Computed density of states near the Fermi level and net spin moment per atom of selected crystals of three elements

The table below gives the density of states near the Fermi level and net spin moment per atom of 9 crystals of three elements, which I calculated with LDA in CP2K. Structural relaxation was done separately, with PBE+D3(BJ), before these runs. The mean atomic mass column comes from the formula alone, not from the calculations.

```
crystal    structure  DOS within 0.2 eV of the Fermi level (states/eV per atom)  mean atomic mass (u)  net moment per atom (μB)
VSbTe4         P-6m2                                                      0.529                 113.9                      0.15
Mn2Sb2Te5      P-3m1                                                      0.209                 110.2                      1.08
VAlTe4         P-6m2                                                      0.575                  98.1                      0.14
LaVSe4          P2/m                                                      0.702                  84.3                      0.25
MoAsF          P-6m2                                                      0.960                  63.3                      0.00
MoPF           P-6m2                                                      0.972                  48.6                      0.00
VNiS4          P-6m2                                                      0.638                  39.6                      0.00
VMnS4          P-6m2                                                      0.728                  39.0                      0.14
VClO            Pmmn                                                      0.839                  34.1                      0.67
```

Of all entries, MoPF shows the highest density of states near the Fermi level (0.972 states/eV per atom) and Mn2Sb2Te5 the lowest (0.209 states/eV per atom). I see a general tendency for the density of states near the Fermi level to decrease as the mean atomic mass increases. MoAsF goes against this. Its mean atomic mass is higher than that of VNiS4 (63.3 u against 39.6 u), yet its density of states near the Fermi level is higher (0.960 states/eV per atom against 0.638 states/eV per atom). I see the same kind of exception when comparing MoPF with VMnS4. The mean atomic mass of MoPF is higher, 48.6 u against 39.0 u, yet the density of states near the Fermi level of MoPF is higher, 0.972 states/eV per atom against 0.728 states/eV per atom for VMnS4.